## Table of surface energy and work function for films that contain silver

Listed below are the surface energy and work function of 9 films that contain silver. All values were obtained from PBEsol calculations in GPAW.

| crystal | crystal structure | film | surface energy (J/m²) | work function (eV) |
|---|---|---|---|---|
| AgMo(010) | P2_1/m | 10.2 Å | 2.1 | 4.59 |
| Ag2Te(010) | P2_1/c | 8.8 Å | 0.3 | 4.73 |
| AlCoAgPt(110) | F-43m | 4.3 Å | 1.5 | 4.70 |
| CuAg2Sn(010) | P2_1/m | 6.8 Å | 0.9 | 4.56 |
| Al3CuAg(11-20) | P3m1 | 6.3 Å | 1.0 | 4.55 |
| Al3Ag(001) | C2/m | 14.4 Å | 1.0 | 4.17 |
| Ag3Au(0001) | P6_3/mmc | 4.7 Å | 1.0 | 4.72 |
| AgAu3Pd2(100) | C2/m | 11.6 Å | 1.2 | 5.30 |
| Ag3O4(010) | P2_1/c | 9.2 Å | 1.1 | 6.12 |

Sorting the crystals by surface energy does not produce any clear ordering in work function.